Computed values of maximum gap near the Fermi level and defect formation energy: point defects in crystals that contain lanthanum

This table contains calculated maximum gap near the Fermi level and defect formation energy for 7 point defects in crystals that contain lanthanum. Method: PBEsol. Program: CP2K.

| crystal | crystal structure | defect | max. gap near the Fermi level (eV) | defect formation energy (eV) |
|---|---|---|---|---|
| LaCuSO | P4/nmm | La vacancy, +1% biaxial strain in the (001) plane, cell of 31 atoms | 2.026 | 9.47 |
| LaAlO3 | Cmcm | Al vacancy (site 2 of 2), cell of 29 atoms | 3.929 | 11.76 |
| LaOF | P4/nmm | La interstitial, cell of 25 atoms | 2.931 | 5.26 |
| La2O3 | P-3m1 | Cu interstitial, cell of 31 atoms | 2.075 | 4.31 |
| La2SeO2 | C2/m | O vacancy, +1% biaxial strain in the (10-10) plane, cell of 29 atoms | 1.583 | 6.17 |
| LaScO3 | Pnma | La-on-Sc antisite, cell of 40 atoms | 3.928 | 3.18 |
| La3Al3N2O6 | Cm | La-on-Al antisite (3-fold site), cell of 28 atoms | 2.444 | -0.48 |

The largest maximum gap near the Fermi level in the table belongs to the Al vacancy in LaAlO3 (3.929 eV), the smallest maximum gap near the Fermi level to the O vacancy in La2SeO2 (1.583 eV). In this set, the defect formation energy shows no clear dependence on the maximum gap near the Fermi level.

All defects are in the neutral charge state, and their energies are given for exchange of atoms with the pure elements.